For 15 crystals of four elements, the Young's modulus and effective hole mass were calculated with WC. The calculations were done in SIESTA. The table shows the results. The mean atomic mass column was not calculated. It comes from the formula of each crystal.

| crystal | structure | mean atomic mass (u) | Young's modulus (GPa) | hole mass (mₑ) |
|---|---|---|---|---|
| TaNbAl2O8 | Cm | 38 | 206.75 | 2.734 |
| KLaTi2O6 | Fm-3m | 37 | 294.02 | 1.184 |
| Ba2TiPbO6 | Fm-3m | 63 | 223.80 | 1.179 |
| Sr3ZrTi2O9 | P-3m1 | 40 | 272.74 | 1.155 |
| BaTi2SnO6 | Amm2 | 45 | 148.58 | 0.826 |
| SnPbSeS | R3m | 109 | 82.56 | 0.501 |
| HfTiPb2O6 | Amm2 | 74 | 161.00 | 0.482 |
| Zn3CdSeS3 | P3m1 | 60 | 61.53 | 0.380 |
| Zn3Cd2Se2S3 | R3m | 68 | 54.18 | 0.347 |
| Al2CuAuSe4 | I-4 | 79 | 44.11 | 0.311 |
| Zn6Te3Se2S | P31m | 80 | 65.18 | 0.249 |
| Mg2HgTe2Se | P3m1 | 97 | 33.41 | 0.196 |
| MgCdSi2As4 | I-4 | 62 | 76.05 | 0.182 |
| Ca6Sb2AsN | Fm-3m | 57 | 83.72 | 0.156 |
| GaInHgTe4 | I-4 | 128 | 41.82 | 0.108 |

Of all crystals in the table, KLaTi2O6 has the highest Young's modulus, at 294.02 GPa. Mg2HgTe2Se has the lowest Young's modulus, at 33.41 GPa. Most crystals with a higher Young's modulus also show a larger effective hole mass. This does not have to hold for every pair.

Comparing Ca6Sb2AsN and Zn3Cd2Se2S3 shows an exception. The Young's modulus is higher for Ca6Sb2AsN (83.72 GPa) than for Zn3Cd2Se2S3 (54.18 GPa). The effective hole mass, however, is smaller for Ca6Sb2AsN (0.156 mₑ) than for Zn3Cd2Se2S3 (0.347 mₑ). The tendency also fails for MgCdSi2As4 and Al2CuAuSe4. MgCdSi2As4 has a Young's modulus of 76.05 GPa, while Al2CuAuSe4 has 44.11 GPa. So MgCdSi2As4 has the higher Young's modulus. Its effective hole mass is smaller, though, with 0.182 mₑ against 0.311 mₑ for Al2CuAuSe4.